### Table of mean nearest-neighbour distance and surface energy for films that contain hafnium

12 films that contain hafnium with their mean nearest-neighbour distance and surface energy, calculated with PET-MAD-S 1.6 in UPET.

| crystal | crystal structure | film | mean nearest-neighbour distance (Å) | surface energy (J/m²) |
|---|---|---|---|---|
| HfTiW2O8(010) | Cmmm | 6.9 Å | 1.94 | 1.08 |
| Hf3Sb2S3(10-10) | P-62m | 18.7 Å | 2.57 | 1.26 |
| HfO2(100) | Pca2_1 | 13.2 Å | 2.01 | 1.56 |
| HfCd(110) | P4/nmm | 8.6 Å | 2.99 | 1.64 |
| HfCu(110) | CsCl type | 6.8 Å | 2.73 | 1.91 |
| HfVGe(001) | I4/mmm | 7.2 Å | 2.64 | 1.95 |
| HfMoP(10-10) | P-62m | 18.0 Å | 2.56 | 2.36 |
| Hf2MnCo(110) | P4/mmm | 4.4 Å | 2.45 | 2.38 |
| ZrHfN2(11-20) | P-6m2 | 4.7 Å | 2.12 | 2.73 |
| HfTiN2(10-10) | P-3m1 | 6.2 Å | 2.03 | 2.81 |
| HfN(110) | rock salt | 9.6 Å | 2.21 | 2.85 |
| HfTa4C5(100) | C2/m | 9.1 Å | 2.11 | 3.76 |

No clear link between surface energy and mean nearest-neighbour distance appears here. Surface energy ranges from 1.08 J/m² for HfTiW2O8(010) to 3.76 J/m² for HfTa4C5(100). Averaged over the 3 crystals that contain nitrogen, surface energy is 2.80 J/m². The remaining crystals average 1.99 J/m².